The table below lists density of states near the Fermi level and outward shift of the neighbours for 15 point defects in crystals that contain magnesium, all calculated with PBEsol in the unnamed code.

| crystal | crystal structure | defect | DOS within 0.4 eV of the Fermi level (states/eV per atom) | mean outward shift of neighbours (Å) |
|---|---|---|---|---|
| LiMg6MnO8 | P4/mmm | O vacancy (next to 4 Mg and 2 Mn), cell of 31 atoms | 0.0 | 0.022 |
| Mg6ZnCrO8 | P4/mmm | O vacancy (next to 2 Cr and 4 Mg), cell of 31 atoms | 0.1 | −0.020 |
| MgHf2IN3 | P4/mmm | N vacancy (6-fold site), cell of 27 atoms | 0.2 | 0.081 |
| BaMg2Zn2Si3 | P-4m2 | Zn vacancy, cell of 31 atoms | 0.2 | 0.073 |
| Mg2Pd3Si | R-3m | Si vacancy, cell of 23 atoms | 0.3 | 0.015 |
| Mg2Ga3Ru | R-3m | Ga-on-Ru antisite, cell of 24 atoms | 0.3 | 0.023 |
| La2MgZn3Al4 | P-4m2 | Mg-on-Al antisite (site 2 of 3), cell of 30 atoms | 0.4 | 0.060 |
| Mg3Sn | P6_3/mmc | Sn vacancy, cell of 23 atoms | 0.4 | −0.032 |
| MgCd3Se4 | R-3m | Cd vacancy (site 1 of 2), cell of 31 atoms | 0.5 | 0.036 |
| LiMg14Zr | Amm2 | Mg vacancy (site 1 of 7), cell of 31 atoms | 0.5 | −0.031 |
| MgNbPt2 | P4/mmm | Nb-on-Mg antisite, cell of 32 atoms | 0.6 | −0.006 |
| CaMg2 | P6_3/mmc | Ca-on-Mg antisite (12-fold site), cell of 36 atoms | 0.7 | 0.085 |
| MgTiCo6C2 | P4/mmm | Ti-on-Co antisite (site 1 of 3), cell of 40 atoms | 0.7 | 0.075 |
| YMgAg | P-62m | Mg-on-Ag antisite, cell of 27 atoms | 0.9 | 0.098 |
| MgHfFe2Re2 | Pm | Re vacancy (site 3 of 4), cell of 35 atoms | 0.9 | −0.005 |

Splitting the table, the 3 crystals that contain zinc average 0.2 states/eV per atom in density of states near the Fermi level, and the others 0.5 states/eV per atom. In this table, outward shift of the neighbours and density of states near the Fermi level don't appear to be related in any clear way.